## Computed band gap and effective hole mass across crystals of four elements

I run PBEsol calculations in GPAW for 7 crystals of four elements, and the table shows the resulting band gap and effective hole mass. Before these calculations, PBE serves to relax the crystal structures. The mean atomic mass is not a calculated result. It follows from the formula alone.

| crystal | structure | band gap (eV) | hole mass (mₑ) | mean atomic mass (u) |
|---|---|---|---|---|
| Y2ScInN4 | Pmmm | 0.6 | 0.329 | 49.20 |
| MgZn2HgTe4 | P-4m2 | 0.6 | 0.157 | 108.26 |
| Ti2AgSbO6 | R3 | 2.1 | 1.519 | 42.14 |
| CsRbLi4I6 | C2/m | 3.4 | 0.775 | 83.96 |
| La3ScCo4Te4 | P-43m | 0.4 | 1.649 | 100.65 |
| LaLuAl2O6 | R32 | 4.9 | 0.927 | 46.38 |
| YScAl2N4 | Pmm2 | 0.8 | 0.419 | 30.48 |

I see no clear relation between the mean atomic mass and the effective hole mass in this table. Of all the crystals here, La3ScCo4Te4 comes out with the largest effective hole mass (1.649 mₑ), while MgZn2HgTe4 has the smallest (0.157 mₑ).

The band gaps here come from PBEsol, which usually underestimates them compared with measurement. This kind of calculation leaves open whether each of these crystals can be made, and a few of them exist only on paper.